## Mean nearest-neighbour distance, density of states near the Fermi level and formation energy of crystals that contain oxygen

Here are calculated values for 12 crystals that contain oxygen, covering mean nearest-neighbour distance, density of states near the Fermi level and formation energy, obtained with PBEsol using VASP. The mean atomic mass in the table is not a calculated result but follows directly from the formula.

| crystal | mean nearest-neighbour distance (Å) | DOS within 0.2 eV of the Fermi level (states/eV per atom) | formation energy (eV/atom) | mean atomic mass (u) |
|---|---|---|---|---|
| CrSO6 (P4mm) | 1.55 | 0.2 | -1.06 | 22.51 |
| VWO5 (I4mm) | 1.81 | 0.3 | -2.15 | 44.97 |
| Ni3O (P6_322) | 1.93 | 1.4 | -0.08 | 48.02 |
| MgCdCo2O4 (R3m) | 1.96 | 0.6 | -1.21 | 39.82 |
| CdCu2GeO4 (I4mm) | 2.01 | 0.4 | -0.76 | 47.02 |
| CeZnCuO4 (I4mm) | 2.03 | 0.2 | -1.89 | 47.58 |
| BaCoCO2 (P4/mmm) | 2.10 | 0.7 | -0.61 | 48.05 |
| Mg2HgO3 (I4/mmm) | 2.12 | 0.1 | -1.78 | 49.53 |
| Mo3SiO4 (Imm2) | 2.15 | 0.6 | -1.07 | 47.49 |
| Co3Sn2SeO (R3m) | 2.15 | 0.5 | -0.43 | 72.74 |
| BaNaNb2O6 (P4/mmm) | 2.17 | 0.2 | -2.83 | 44.21 |
| Li2V2Te3O3 (R3) | 2.19 | 0.3 | -1.27 | 54.66 |

On the whole, a higher formation energy goes along with a higher density of states near the Fermi level in this set. The trend breaks for CrSO6 relative to VWO5, where a higher formation energy (-1.06 eV/atom rather than -2.15 eV/atom) comes with a density of states near the Fermi level that is lower, namely 0.2 states/eV per atom rather than 0.3 states/eV per atom. Of all the entries, Ni3O shows the highest density of states near the Fermi level (1.4 states/eV per atom) and Mg2HgO3 the lowest (0.1 states/eV per atom).